## Results for crystals of three elements: density of states at the Fermi level and maximum atomic spin moment

PBE calculations in VASP give the density of states at the Fermi level and maximum atomic spin moment shown below for 7 crystals of three elements. Prior to these runs, each structure was relaxed with PBEsol.

| crystal | structure | DOS at the Fermi level (states/eV per atom) | max. spin moment of an atom (μB) |
|---|---|---|---|
| Cs2CrCl4 | I4/mmm | 0.123 | 3.6 |
| FeCoSb4 | P2/m | 0.414 | 0.6 |
| Mn2FeCo | P4/mmm | 0.815 | 2.4 |
| Co2Ni3Cu | C2/m | 0.805 | 1.7 |
| YTi2Si2 | P-3m1 | 0.712 | 0.7 |
| Cs2FeCl4 | I4/mmm | 0.930 | 3.5 |
| FeIr3Sn4 | R3 | 0.595 | 1.7 |

Of all entries, Cs2FeCl4 has the highest density of states at the Fermi level, at 0.930 states/eV per atom, and Cs2CrCl4 the lowest, at 0.123 states/eV per atom. Here the maximum atomic spin moment and the density of states at the Fermi level are not clearly related.